## Table of distance to the site's neighbours, maximum gap near the Fermi level and change in volume per atom for hafnium-doped crystals

Below are 12 hafnium-doped crystals. For each, the distance to the site's neighbours, maximum gap near the Fermi level and change in volume per atom were calculated with r2SCAN+rVV10, using the unnamed code.

| crystal | crystal structure | defect | mean distance to neighbours (Å) | max. gap near the Fermi level (eV) | change in volume (%) |
|---|---|---|---|---|---|
| ZrTiO4 | P2/c | Hf-doped, cell of 36 atoms | 2.07 | 3.27 | −0.220 |
| ScVO4 | I4_1/amd | Hf-doped, cell of 48 atoms | 1.93 | 3.00 | 2.018 |
| ScAlInN3 | P-3m1 | Hf-doped, cell of 48 atoms | 2.21 | 2.02 | 0.242 |
| InGaZnO4 | R3m | Hf-doped, cell of 49 atoms | 2.11 | 1.77 | 0.722 |
| WO3 | P4/nmm | Hf-doped, cell of 32 atoms | 2.02 | 1.56 | 2.487 |
| TiSiC2 | R3m | Hf-doped, −1% biaxial strain in the (0001) plane, cell of 64 atoms | 2.11 | 1.47 | 0.387 |
| ZnTe | zinc blende | Hf-doped, cell of 32 atoms | 2.79 | 1.44 | 1.694 |
| WSe2 | P6_3/mmc | Hf-doped, cell of 24 atoms | 2.60 | 0.70 | 1.654 |
| InSe | P6_3/mmc | Hf-doped, cell of 32 atoms | 2.66 | 0.66 | −1.204 |
| GeSb2Te4 | R3m | Hf-doped, cell of 28 atoms | 2.91 | 0.38 | −0.221 |
| CuSbS2 | Pnma | Hf-doped, cell of 32 atoms | 2.50 | 0.32 | −1.748 |
| MoTe2 | P6_3/mmc | Hf-doped, cell of 24 atoms | 2.83 | 0.30 | 1.730 |

At the top of the range lies Hf-doped ZrTiO4, with a maximum gap near the Fermi level of 3.27 eV. At the bottom lies Hf-doped MoTe2, with 0.30 eV. Crystals with a larger maximum gap near the Fermi level tend to have a smaller distance to the site's neighbours. The rule is not strict. Hf-doped ZnTe is an exception. Its maximum gap near the Fermi level is larger than that of Hf-doped CuSbS2 (1.44 eV against 0.32 eV). Yet its distance to the site's neighbours, 2.79 Å, is larger than that of Hf-doped CuSbS2, 2.50 Å. Consider the 4 crystals that contain oxygen. Their mean maximum gap near the Fermi level is 2.40 eV. The remaining crystals average 0.91 eV.